The formation energy, volume per atom and density of 16 crystals of space group P-3m1 are given below. These values come from calculations with PBEsol in the unnamed plane-wave code.

```
crystal     formation energy (eV/atom)  volume per atom (Å³)  density (g/cm³)
Ta3C2                           -0.609                 12.62            14.92
ZrTa5C6                         -0.741                 11.20            13.20
Hf4In2BO                        -0.866                 17.55            11.48
TaMo2N3                         -0.766                 10.06            11.41
HgPt2Se3                        -0.376                 20.71            11.06
GaAg9Sn2                        -0.020                 17.64            10.03
Ga2Ag9Sn                        -0.022                 17.01            10.00
Mn5Pd                            0.041                 11.08             9.52
TaNbPb2S4                       -0.972                 21.23             7.98
ZrNb2C3                         -0.751                 11.53             7.51
Sr3TaNb2O9                      -2.946                 12.99             6.59
Sr2ReGeO6                       -2.000                 13.50             6.52
Ti4In2CO                        -1.098                 14.35             6.50
ZrTi2C3                         -0.873                 10.85             5.69
Y3Mg2In                         -0.289                 26.00             4.58
Ti4Al2CN                        -1.027                 13.24             4.25
```

We look for a trend between the density and the volume per atom. This table shows none. We use one relation throughout. The density equals the mean atomic mass over the volume per atom. For mass in u and volume in Å³, a factor of 1.6605 converts the result to g/cm³. Consider only the 3 crystals that contain indium. Their mean volume per atom comes to 19.30 Å³. The remaining crystals give a mean of 14.13 Å³.